## Surface energy and density of states near the Fermi level of films with (0001) faces

Calculated values of the surface energy and density of states near the Fermi level follow for 13 films with (0001) faces. The method is PBEsol, and the program is VASP 6.6.1.

| crystal | crystal structure | film | surface energy (J/m²) | DOS within 0.2 eV of the Fermi level (states/eV per atom) |
|---|---|---|---|---|
| Zr2Ta3(0001) | R-3m | 4.9 Å | 2.003 | 1.90 |
| Rh(0001) | hcp | 13.2 Å | 2.401 | 1.79 |
| AlRh3(0001) | P6_3/mmc | 6.5 Å | 2.146 | 1.33 |
| ReW3(0001) | R-3m | 4.5 Å | 3.800 | 1.22 |
| Ru3Re(0001) | P6_3/mmc | 4.3 Å | 2.957 | 1.20 |
| MnFe2Ni9(0001) | P-3m1 | 12.1 Å | 2.409 | 0.88 |
| VSi2(0001) | P6_422 | 4.2 Å | 2.342 | 0.79 |
| Cu(0001) | P6_3/mmc | 10.3 Å | 1.611 | 0.33 |
| Cd(0001) | hcp | 5.6 Å | 0.377 | 0.32 |
| Au(0001) | hcp | 21.9 Å | 0.970 | 0.31 |
| Ga3Pt2(0001) | P-3m1 | 15.6 Å | 1.204 | 0.21 |
| Bi(0001) | R-3m | 7.8 Å | 0.278 | 0.13 |
| Sb(0001) | R-3m | 18.4 Å | 0.293 | 0.11 |

The highest density of states near the Fermi level belongs to Zr2Ta3(0001) (1.90 states/eV per atom), the lowest density of states near the Fermi level to Sb(0001) (0.11 states/eV per atom). A higher surface energy generally goes with a higher density of states near the Fermi level. Compare Ru3Re(0001) with Zr2Ta3(0001): the surface energy is 2.957 J/m² and 2.003 J/m², so Ru3Re(0001) has the higher surface energy. The density of states near the Fermi level of Ru3Re(0001) (1.20 states/eV per atom) is nevertheless lower than that of Zr2Ta3(0001) (1.90 states/eV per atom). Likewise, MnFe2Ni9(0001) has a higher surface energy than AlRh3(0001) (2.409 J/m² vs. 2.146 J/m²) and nevertheless a lower density of states near the Fermi level (0.88 states/eV per atom vs. 1.33 states/eV per atom).